Calculated mean nearest-neighbour distance and density of crystals of space group P2_1/c

I ran MACE-MPA-0 calculations in MACE for 8 crystals of space group P2_1/c, and the table below gives the mean nearest-neighbour distance and density that came out of them. The mean atomic mass in the table is not a result of the calculations but follows directly from the formula.

```
crystal	mean nearest-neighbour distance (Å)	mean atomic mass (u)	density (g/cm³)
VInSe4	2.566	80.27	6.0
CuTe2Br	2.526	99.66	5.4
FeAsSe	2.332	69.91	7.4
BaBiO3	2.302	78.86	7.6
SrBiO3	2.252	68.92	7.2
CaBiO3	2.207	59.41	6.6
CuF2	1.935	33.85	4.6
CaBHO3	1.418	16.65	2.5
```

No crystal in the table has a mean nearest-neighbour distance above that of VInSe4, which is 2.566 Å, or below that of CaBHO3, which is 1.418 Å. The mean atomic mass and the mean nearest-neighbour distance broadly go together here, so that a higher mean atomic mass usually comes with a larger mean nearest-neighbour distance. An example that does not follow the pattern is CuTe2Br, whose mean atomic mass of 99.66 u exceeds the 80.27 u of VInSe4, while the mean nearest-neighbour distance of CuTe2Br (2.526 Å) is smaller than that of VInSe4 (2.566 Å). With each step down the group for the one element that changes, the mean nearest-neighbour distance increases, as the series CaBiO3 2.207 Å, SrBiO3 2.252 Å, BaBiO3 2.302 Å shows.